This table gives calculated formation energy, Young's modulus and bulk modulus for 9 crystals of four elements. The calculations used MACE-MPA-0 and were run in MACE 0.3.16.

| crystal | structure | formation energy (eV/atom) | Young's modulus (GPa) | bulk modulus (GPa) |
|---|---|---|---|---|
| Ti2MnFe9N3 | P-3m1 | −0.21 | 220 | 190 |
| Fe3CoNiPt | Amm2 | −0.08 | 186 | 178 |
| TaNbWSi6 | Fmm2 | −0.43 | 372 | 234 |
| LiZn3SbO6 | R-3c | −1.54 | 132 | 130 |
| MgZnSn2O4 | P4/mmm | −1.26 | 42 | 101 |
| Fe4NiPd3B8 | Cm | −0.15 | 174 | 192 |
| Sr4CuAgO8 | C2/m | −1.83 | 124 | 100 |
| HfTi2Pb3O9 | Pmm2 | −2.55 | 58 | 70 |
| Ba2InOsO6 | Fm-3m | −2.06 | 168 | 132 |

Among these crystals, Fe3CoNiPt shows the highest formation energy (−0.08 eV/atom), while HfTi2Pb3O9 shows the lowest (−2.55 eV/atom). A higher formation energy tends to go with a higher bulk modulus, although the relation is not strict. The tendency does not hold for Fe3CoNiPt and TaNbWSi6: Fe3CoNiPt has the higher formation energy of the two, −0.08 eV/atom against −0.43 eV/atom, but its bulk modulus, 178 GPa, is lower than that of TaNbWSi6, 234 GPa. Separating the 5 crystals that contain oxygen from the rest gives mean formation energy values of −1.85 eV/atom and −0.22 eV/atom respectively.